**Table of minimum direct gap and mean nearest-neighbour distance for crystals that contain silicon**

Below are the minimum direct gap and mean nearest-neighbour distance of 15 crystals that contain silicon, all calculated with PBE+D3(BJ) in SIESTA.

| crystal | structure | minimum direct gap (eV) | mean nearest-neighbour distance (Å) |
|---|---|---|---|
| SiPbC2 | P3m1 | 0.393 | 2.0159 |
| SiSe2 | P6_222 | 0.734 | 2.3249 |
| MgSiN2 | P3m1 | 1.455 | 1.7928 |
| MgSiAs2 | Pna2_1 | 1.745 | 2.4178 |
| MgSiP2 | Pna2_1 | 1.868 | 2.3131 |
| SiO2 | fluorite | 1.909 | 1.9846 |
| SiS2 | Ibam | 2.813 | 2.1571 |
| ZnSiN2 | R-3m | 3.006 | 1.9919 |
| Si3N4 | Fd-3m | 3.346 | 1.8104 |
| CaSiO3 | R-3c | 3.756 | 1.7455 |
| SiC | wurtzite | 3.953 | 1.8892 |
| Mg2SiH2O5 | Imm2 | 4.615 | 1.4782 |
| SiP2O7 | P6_3/m | 5.719 | 1.5708 |
| SiO2 | Fd-3m | 6.220 | 1.6247 |
| Li2BeSiO4 | Pc | 6.366 | 1.7204 |

In terms of minimum direct gap, the range runs from 0.393 eV for SiPbC2 up to 6.366 eV for Li2BeSiO4. Broadly speaking, a crystal with a larger minimum direct gap has a smaller mean nearest-neighbour distance, but the pattern is not strict. Against this, SiS2 has a larger minimum direct gap than MgSiN2 (2.813 eV against 1.455 eV), while its mean nearest-neighbour distance is larger: 2.1571 Å against 1.7928 Å. A mean minimum direct gap of 4.764 eV holds for the 6 crystals that contain oxygen, compared with 2.146 eV for the others.